### Crystals of two elements: density and mean nearest-neighbour distance

This table gives calculated density and mean nearest-neighbour distance for 11 crystals of two elements. The calculations used vdW-DF-cx and were run in SIESTA 5.4.2. The mean atomic mass is set by the formula alone, not by the calculations.

| crystal | mean atomic mass (u) | density (g/cm³) | mean nearest-neighbour distance (Å) |
|---|---|---|---|
| MgS (rock salt) | 28 | 2.596 | 2.62 |
| VSi2 (P6_422) | 36 | 4.660 | 2.49 |
| V2C (CdI2 type) | 38 | 5.901 | 2.02 |
| Si3Sn (I-42d) | 51 | 4.488 | 2.58 |
| SiSn (wurtzite) | 73 | 4.402 | 2.62 |
| GeSe (rock salt) | 76 | 5.517 | 2.84 |
| CaPd2 (cubic Laves) | 84 | 7.625 | 2.85 |
| GeSn (Pm) | 96 | 5.372 | 2.64 |
| MgAg6 (I4/mmm) | 96 | 9.235 | 2.86 |
| PdTe2 (Pbca) | 121 | 8.136 | 2.75 |
| WTe2 (P6_3/mmc) | 146 | 9.566 | 2.75 |

The range of mean nearest-neighbour distance runs from 2.02 Å for V2C up to 2.86 Å for MgAg6. The mean atomic mass mostly goes up with the mean nearest-neighbour distance. GeSe and GeSn go against this. GeSe has the larger mean nearest-neighbour distance (2.84 Å against 2.64 Å), yet its mean atomic mass is lower (76 u against 96 u).